Calculations with PBEsol in VASP 6.6.1 supply the formation energy, mean nearest-neighbour distance and density of states near the Fermi level of 15 crystals of space group Fm-3m, which the following table sets side by side.

| crystal | formation energy (eV/atom) | mean nearest-neighbour distance (Å) | DOS within 0.2 eV of the Fermi level (states/eV per atom) |
|---|---|---|---|
| TaW3 | -0.09 | 2.75 | 0.39 |
| Cs2MnAgF6 | -2.34 | 2.23 | 0.24 |
| Sr2FeCoO6 | -1.98 | 2.04 | 0.42 |
| Sr2ZrFeO6 | -2.74 | 2.07 | 0.36 |
| Cr3Si | -0.20 | 2.44 | 0.86 |
| Li3Zn | -0.08 | 2.74 | 0.45 |
| Ca2TiReO6 | -2.63 | 2.10 | 0.40 |
| Cu7W | 0.34 | 2.58 | 1.03 |
| YPb2PS6 | -0.48 | 2.47 | 0.36 |
| Ca2TiBiO6 | -2.34 | 2.14 | 0.19 |
| Ba2NiWSe6 | -0.82 | 2.64 | 0.69 |
| Na3In | -0.04 | 3.34 | 0.57 |
| Li7Mo | 0.41 | 2.92 | 0.47 |
| ZnHg3 | 0.11 | 3.04 | 0.29 |
| NaTa2BiO6 | -2.27 | 2.17 | 0.35 |

Li7Mo has the highest formation energy in the table, 0.41 eV/atom, while Sr2ZrFeO6 has the lowest, -2.74 eV/atom. Crystals with a larger mean nearest-neighbour distance mostly have a higher formation energy as well. With a mean nearest-neighbour distance of 2.75 Å, TaW3 outranks Cu7W at 2.58 Å. Its formation energy, however, comes out lower: -0.09 eV/atom for TaW3 against 0.34 eV/atom for Cu7W. Compare Cs2MnAgF6 with Sr2FeCoO6 and the rule fails again. The mean nearest-neighbour distance is larger for Cs2MnAgF6, 2.23 Å rather than 2.04 Å. The formation energy, however, is lower for Cs2MnAgF6: -2.34 eV/atom, where Sr2FeCoO6 has -1.98 eV/atom. The 5 crystals that contain oxygen have a mean formation energy of -2.39 eV/atom, while the others average -0.32 eV/atom.